This brief covers 8 point defects in crystals that contain zinc. Their change in volume per atom and density of states near the Fermi level, as listed in the table, were calculated with PBEsol in VASP.

| crystal | crystal structure | defect | change in volume (%) | DOS within 0.4 eV of the Fermi level (states/eV per atom) |
|---|---|---|---|---|
| ZnPt3 | Cu3Au type | Au-doped, cell of 32 atoms | 0.45 | 0.753 |
| ZnCuSe2 | R3m | 7.14% P | -1.02 | 0.478 |
| ZnAl2 | P-3m1 | Cd-doped, cell of 24 atoms | 1.72 | 0.372 |
| MgZn2 | P6_3/mmc | Pb-doped, cell of 36 atoms | 1.99 | 0.274 |
| ZnCu | CsCl type | Li-doped, cell of 32 atoms | -0.13 | 0.259 |
| BaMg2Zn2Si3 | P-4m2 | Cs-doped, cell of 32 atoms | 0.98 | 0.206 |
| Hf2ZnCuSi4 | P-4m2 | Cd-doped, cell of 32 atoms | 1.42 | 0.175 |
| ZnSiBiAs | R3m | P-doped, cell of 28 atoms | -0.82 | 0.076 |

No clear relation between density of states near the Fermi level and change in volume per atom is evident in this table. Of all entries, the change in volume per atom is largest for Pb-doped MgZn2, at 1.99 %, and smallest for ZnCuSe2 with 7.14% P, at -1.02 %.